## Product of resistivity and mean free path, density of states near the Fermi level and basal-plane Drude plasma energy of crystals of space group P3m1

This entry records product of resistivity and mean free path, density of states near the Fermi level and basal-plane Drude plasma energy for 12 crystals of space group P3m1. None of the values are measured: each comes from a PBE calculation in VASP 6.6.1.

| crystal | resistivity × mean free path (×10⁻¹⁶ Ω m²) | DOS within 0.2 eV of the Fermi level (states/eV per atom) | basal-plane Drude plasma energy (eV) |
|---|---|---|---|
| NiRhRu2 | 5.6 | 1.3 | 6.5 |
| CoCuAgIr | 8.2 | 0.9 | 6.3 |
| AuPd3SnBi | 10.7 | 0.5 | 6.0 |
| Fe2NiCu | 8.6 | 0.8 | 5.8 |
| Al3NiAg | 15.7 | 0.2 | 5.7 |
| NiPdGe | 10.3 | 0.5 | 5.4 |
| Ga3CoCu | 15.9 | 0.3 | 5.0 |
| NbW2CN2 | 13.2 | 0.3 | 4.5 |
| AlNi | 12.5 | 0.6 | 4.1 |
| AlMoN2 | 10.6 | 0.8 | 3.5 |
| CrWN2 | 17.8 | 0.4 | 3.2 |
| Ga3AsN2 | 44.9 | 0.1 | 3.1 |

On the whole, crystals with a higher density of states near the Fermi level have a smaller product of resistivity and mean free path. The tendency is not without exceptions. CrWN2 goes against this: its density of states near the Fermi level is higher than that of Al3NiAg (0.4 states/eV per atom against 0.2 states/eV per atom), yet its product of resistivity and mean free path is larger (17.8 ×10⁻¹⁶ Ω m² against 15.7 ×10⁻¹⁶ Ω m²). The highest density of states near the Fermi level in the table belongs to NiRhRu2 (1.3 states/eV per atom), and the lowest to Ga3AsN2 (0.1 states/eV per atom).